**Platinum-doped crystals: substitution energy, distance to the site's neighbours and change in volume per atom**

This table lists the substitution energy, distance to the site's neighbours and change in volume per atom of 11 platinum-doped crystals, calculated with PBEsol in Quantum ESPRESSO.

```
crystal,crystal structure,defect,substitution energy (eV),mean distance to neighbours (Å),change in volume (%)
Li2MgSi,P-43m,"Pt-doped, cell of 32 atoms",-0.902,2.57,-1.9
Al3Cu2,P-3m1,"Pt-doped, cell of 30 atoms",-2.183,2.63,0.8
TaAlRu2,P4/mmm,"Pt-doped, cell of 32 atoms",0.390,2.85,0.3
NaHF2,R-3m,"Pt-doped, cell of 32 atoms",7.372,2.46,1.9
NiSi2,fluorite,"Pt-doped, cell of 24 atoms",0.123,2.45,2.9
MgRuSn4,I4/mcm,"Pt-doped, cell of 24 atoms",0.231,2.88,2.0
TiOs,CsCl type,"Pt-doped, cell of 32 atoms",0.025,2.69,0.3
PdSb,NiAs type,"Pt-doped, cell of 32 atoms",0.073,2.76,0.1
Co3IrSi4,R3,"Pt-doped, cell of 32 atoms",0.456,2.61,0.4
Ir,fcc,"Pt-doped, cell of 27 atoms",0.275,2.73,0.2
Ta2Ni,I4/mcm,"Pt-doped, cell of 24 atoms",-0.594,2.64,1.8
```

Within the present data, the substitution energy gives little indication of the change in volume per atom. Pt-doped NaHF2 shows the highest substitution energy in the set, 7.372 eV, while Pt-doped Al3Cu2 shows the lowest, −2.183 eV.

Only neutral defects are included, and the energies assume that atoms are exchanged with the pure elements.